### Crystals that contain silicon: density, mean nearest-neighbour distance and formation energy

Listed here are 16 crystals that contain silicon with their density, mean nearest-neighbour distance and formation energy, each obtained from a MACE-MPA-0 calculation in MACE.

| crystal | density (g/cm³) | mean nearest-neighbour distance (Å) | formation energy (eV/atom) |
|---|---|---|---|
| Si7C (R3) | 2.74 | 2.10 | 0.273 |
| SiSn7 (Cm) | 5.35 | 2.73 | 0.049 |
| MoSi (Cmmm) | 7.23 | 2.48 | -0.066 |
| CaSi2 (P4_132) | 2.49 | 2.60 | -0.330 |
| ZrTa2Si4Ge2 (C2) | 8.44 | 2.63 | -0.406 |
| Co4NiSi10 (R-3m) | 4.89 | 2.31 | -0.472 |
| TiNbSi4 (C2/m) | 4.79 | 2.50 | -0.514 |
| ZnSiN2 (P3m1) | 4.64 | 1.80 | -0.541 |
| TiNbMoSi6 (P2) | 5.31 | 2.55 | -0.543 |
| Al2Ga2SiCO2 (P3m1) | 3.80 | 1.99 | -0.678 |
| Y2NiSiS6 (P4/mmm) | 4.00 | 2.40 | -0.858 |
| Cd2SiH2O5 (Imm2) | 3.82 | 1.52 | -1.725 |
| ZrSiGe2O6 (Amm2) | 4.46 | 1.84 | -2.264 |
| Li2SiO3 (Cmc2_1) | 2.43 | 1.74 | -2.671 |
| TiSiO4 (P2_1/c) | 4.19 | 1.81 | -2.929 |
| Ca2SiO4 (I4/mmm) | 3.74 | 1.96 | -3.034 |

Among these crystals, Si7C has the highest formation energy (0.273 eV/atom) and Ca2SiO4 the lowest (-3.034 eV/atom). With some exceptions, the crystals whose formation energy is higher also show a larger mean nearest-neighbour distance. For Si7C and TiNbMoSi6, things go the other way: Si7C leads in formation energy with 0.273 eV/atom against -0.543 eV/atom, but its mean nearest-neighbour distance is smaller, at 2.10 Å compared with 2.55 Å. The 6 crystals that contain oxygen have a mean formation energy of -2.217 eV/atom, and the others one of -0.341 eV/atom. Close in formation energy, at -0.541 eV/atom and -0.543 eV/atom, ZnSiN2 and TiNbMoSi6 still lie well apart in mean nearest-neighbour distance, with 1.80 Å and 2.55 Å.